# Table of density of states near the Fermi level, formation energy and volume per atom for crystals of three elements

Values of density of states near the Fermi level, formation energy and volume per atom are given for 16 crystals of three elements. All were calculated with AM05 in VASP.

| crystal | structure | DOS within 0.2 eV of the Fermi level (states/eV per atom) | formation energy (eV/atom) | volume per atom (Å³) |
|---|---|---|---|---|
| CoNi2Cu | F-43m | 1.12 | 0.1520 | 10.65 |
| Hf3TiN4 | Pm-3m | 0.36 | -1.8518 | 10.87 |
| AlCo2Mo | Cmmm | 0.80 | -0.1743 | 12.09 |
| Ni3PtSi4 | Pm | 0.26 | -0.6464 | 12.52 |
| NbCo2Mo | Cmmm | 0.94 | -0.0358 | 12.93 |
| Mo2GeC | P6_3/mmc | 0.55 | -0.1693 | 12.97 |
| Ni3PtGe4 | Pm | 0.31 | -0.4147 | 13.89 |
| Nb2GaC | P6_3/mmc | 0.43 | -0.5784 | 14.25 |
| TaPtSi2 | P4/mmm | 0.49 | -0.5072 | 14.27 |
| Al6CoIr3 | P3m1 | 0.58 | -0.6442 | 14.93 |
| TiPdGe2 | Pmn2_1 | 0.35 | -0.4606 | 15.58 |
| TiTaMo | P3m1 | 1.12 | -0.0871 | 16.24 |
| CaIrSi3 | I4mm | 0.37 | -0.6769 | 17.04 |
| LaIrSi3 | I4mm | 0.32 | -0.9308 | 17.66 |
| BaMgSi3 | I-4m2 | 0.33 | -0.2033 | 21.52 |
| NaHgCl2 | P4/mmm | 0.24 | -0.9674 | 25.14 |

Mean density of states near the Fermi level: 0.86 states/eV per atom for the 4 crystals that contain cobalt, 0.43 states/eV per atom for the rest. Where the density of states near the Fermi level is higher, the formation energy is mostly higher as well.

Against the trend, Al6CoIr3, although its density of states near the Fermi level (0.58 states/eV per atom) is higher than that of BaMgSi3 (0.33 states/eV per atom), has a formation energy of -0.6442 eV/atom, which is lower than the -0.2033 eV/atom of BaMgSi3. CaIrSi3 and Ni3PtGe4 also depart from the tendency. CaIrSi3 has the higher density of states near the Fermi level (0.37 states/eV per atom vs. 0.31 states/eV per atom) but the lower formation energy (-0.6769 eV/atom vs. -0.4147 eV/atom).